**Lattice parameter a, density, Debye temperature and elastic constant C11 across crystals with the fluorite structure**

We worked through 17 crystals with the fluorite structure in UPET 0.3.1, computing the lattice parameter a, density, Debye temperature and elastic constant C11 of each with PET-OMat-S, and the results went into the table below.

<table>
<tr><th>crystal</th><th>a (Å)</th><th>density (g/cm³)</th><th>elastic Debye temperature (K)</th><th>C11 (GPa)</th></tr>
<tr><td>ZrO2</td><td>5.1176</td><td>6.11</td><td>616</td><td>519</td></tr>
<tr><td>CeO2</td><td>5.4632</td><td>7.01</td><td>444</td><td>335</td></tr>
<tr><td>CoSi2</td><td>5.3569</td><td>4.97</td><td>571</td><td>254</td></tr>
<tr><td>CrH2</td><td>4.1341</td><td>5.08</td><td>431</td><td>200</td></tr>
<tr><td>CoGe2</td><td>5.6536</td><td>7.51</td><td>331</td><td>190</td></tr>
<tr><td>NiAs2</td><td>5.8839</td><td>6.80</td><td>285</td><td>181</td></tr>
<tr><td>NiSi2</td><td>5.4294</td><td>4.77</td><td>407</td><td>180</td></tr>
<tr><td>NiGe2</td><td>5.7261</td><td>7.22</td><td>247</td><td>156</td></tr>
<tr><td>RuGe2</td><td>5.9417</td><td>7.80</td><td>214</td><td>149</td></tr>
<tr><td>NiCu2</td><td>5.4626</td><td>7.57</td><td>233</td><td>138</td></tr>
<tr><td>LuH2</td><td>5.0148</td><td>9.32</td><td>377</td><td>137</td></tr>
<tr><td>ScH2</td><td>4.7819</td><td>2.85</td><td>650</td><td>132</td></tr>
<tr><td>MnAl2</td><td>5.9135</td><td>3.50</td><td>446</td><td>126</td></tr>
<tr><td>CoCu2</td><td>5.4966</td><td>7.44</td><td>173</td><td>117</td></tr>
<tr><td>PtSn2</td><td>6.5471</td><td>10.24</td><td>81</td><td>116</td></tr>
<tr><td>CuSn2</td><td>6.4981</td><td>7.29</td><td>177</td><td>104</td></tr>
<tr><td>LaH2</td><td>5.6525</td><td>5.18</td><td>331</td><td>84</td></tr>
</table>

PtSn2 stood out with the highest density of the set, 10.24 g/cm³, and ScH2 with the lowest density, 2.85 g/cm³. There was a rough trend the other way round: a higher density tended to come with a lower Debye temperature. One exception was LuH2 against CuSn2. LuH2 had the higher density (9.32 g/cm³ against 7.29 g/cm³), yet its Debye temperature was higher, 377 K against 177 K.